The table lists the substitution energy, change in volume per atom and distance to the site's neighbours of 9 oxygen-doped crystals, calculated with MACE-MPA-0 in MACE 0.3.16.

| crystal | crystal structure | defect | substitution energy (eV) | change in volume (%) | mean distance to neighbours (Å) |
|---|---|---|---|---|---|
| AcN | wurtzite | O-doped, cell of 48 atoms | -3.815 | -1.291 | 2.5570 |
| YN | rock salt | O-doped, cell of 32 atoms | -3.490 | -0.430 | 2.4938 |
| Ti2N | I4_1/amd | O-doped, cell of 30 atoms | -1.283 | -0.132 | 2.0976 |
| HfTa2C3 | I4/mmm | O-doped, cell of 30 atoms | -2.849 | 0.044 | 2.3361 |
| YSc2In2N5 | Imm2 | O-doped, cell of 30 atoms | -3.321 | 0.194 | 2.3725 |
| ZrHf5N6 | P2/m | O-doped, cell of 24 atoms | -1.133 | 0.415 | 2.3554 |
| In4CN3 | Pm-3m | O-doped, cell of 32 atoms | -6.113 | 0.594 | 2.4142 |
| Nb3B2 | P4/mbm | O-doped, cell of 30 atoms | 0.246 | 1.118 | 2.2038 |
| Al3B2AsP4 | R3m | O-doped, cell of 40 atoms | -3.593 | 1.402 | 2.2641 |

For most crystals in the table, a larger distance to the site's neighbours is accompanied by a lower substitution energy. One deviation is found for O-doped YSc2In2N5 and O-doped Al3B2AsP4. The distance to the site's neighbours is 2.3725 Å for O-doped YSc2In2N5 and 2.2641 Å for O-doped Al3B2AsP4, while the substitution energy is -3.321 eV and -3.593 eV, so the substitution energy of O-doped YSc2In2N5 is higher despite its larger distance to the site's neighbours. At the upper end of the range of distance to the site's neighbours lies O-doped AcN with 2.5570 Å. At the lower end lies O-doped Ti2N with 2.0976 Å.

Defects are modelled as neutral. The atoms added or removed are exchanged with the pure elements in the energies given.